## Mean nearest-neighbour distance, band gap and formation energy for a set of crystals that contain oxygen

For 15 crystals that contain oxygen, we calculated mean nearest-neighbour distance, band gap and formation energy with PBE+D4, using VASP 6.6.1. The results are given in the following table. Only the mean atomic mass is not a calculated quantity here. It is fixed by the formula.

| crystal | structure | mean atomic mass (u) | mean nearest-neighbour distance (Å) | band gap (eV) | formation energy (eV/atom) |
|---|---|---|---|---|---|
| MgH2O2 | P-3m1 | 12 | 1.20 | 4.4 | -1.8144 |
| Li2MgO2 | P-3m1 | 14 | 1.96 | 5.0 | -2.2642 |
| MgZnH4O4 | C2/m | 16 | 1.20 | 3.0 | -1.5091 |
| Na6S2ClO8F | Fm-3m | 21 | 1.86 | 4.9 | -2.0108 |
| Na6Se2ClO8F | Fm-3m | 27 | 1.98 | 3.8 | -1.6241 |
| Na6Te2ClO8F | Fm-3m | 32 | 2.09 | 2.8 | -1.6187 |
| ZnO | wurtzite | 41 | 1.99 | 0.8 | -1.5045 |
| AlGaIn2O6 | P-6m2 | 42 | 1.97 | 1.8 | -2.1012 |
| NaSr3SbO6 | R-3c | 46 | 2.20 | 3.0 | -2.4517 |
| Na2Sr6BiSbO12 | R-3 | 50 | 2.22 | 2.0 | -2.3331 |
| NaSr3BiO6 | R-3c | 54 | 2.26 | 1.8 | -2.2174 |
| NaAuO | Cmme | 79 | 2.07 | 1.7 | -0.7213 |
| BiClO | P4/nmm | 87 | 2.57 | 2.6 | -1.4332 |
| AgAuO | Cmme | 107 | 2.05 | 0.5 | -0.0312 |
| InAuO | Cmme | 109 | 2.14 | 0.0 | -0.2843 |

The largest band gap in the table belongs to Li2MgO2, at 5.0 eV, and the smallest to InAuO, at 0.0 eV. When the crystals are compared pairwise, the one with the higher mean atomic mass mostly has the smaller band gap.

Against this trend, BiClO has a higher mean atomic mass than ZnO (87 u versus 41 u), and still the band gap of BiClO is larger: 2.6 eV against 0.8 eV. The series Na6S2ClO8F 4.9 eV, Na6Se2ClO8F 3.8 eV, Na6Te2ClO8F 2.8 eV replaces one element by the next one down the same group, and the band gap decreases with every step.

As is usual for PBE+D4, the calculated band gaps are likely smaller than measured ones.